Table of elastic constant C12, mean nearest-neighbour distance and maximum zone-centre phonon frequency without LO shift for crystals that contain nitrogen

The table lists the elastic constant C12, mean nearest-neighbour distance and maximum zone-centre phonon frequency without LO shift of 7 crystals that contain nitrogen, calculated with PET-MAD-S 1.6 in UPET.

```
crystal     structure  C12 (GPa)  mean nearest-neighbour distance (Å)  max. phonon at Γ, no LO shift (cm⁻¹)
Zr3HfMo2N6      P-3m1     135.89                                2.247                                512.01
TaNb2CN2         P3m1     133.50                                2.227                                709.79
Sn3N4            P31c      90.22                                2.033                                751.28
HfTiN2         P4/nmm     204.39                                2.112                                599.03
ScAlIn4N6        P3m1     108.84                                2.075                                760.36
NbMo3N4         P-6m2     167.77                                2.175                                620.84
Ca3BBr3N2         R32      11.82                                2.211                               1744.10
```

The highest elastic constant C12 belongs to HfTiN2, the lowest to Ca3BBr3N2. Where the maximum zone-centre phonon frequency without LO shift is higher, the elastic constant C12 is mostly lower. Compare HfTiN2 and Zr3HfMo2N6: the maximum zone-centre phonon frequency without LO shift is 599.03 cm⁻¹ against 512.01 cm⁻¹, the elastic constant C12 204.39 GPa against 135.89 GPa, so HfTiN2 combines a higher maximum zone-centre phonon frequency without LO shift with an elastic constant C12 that is higher.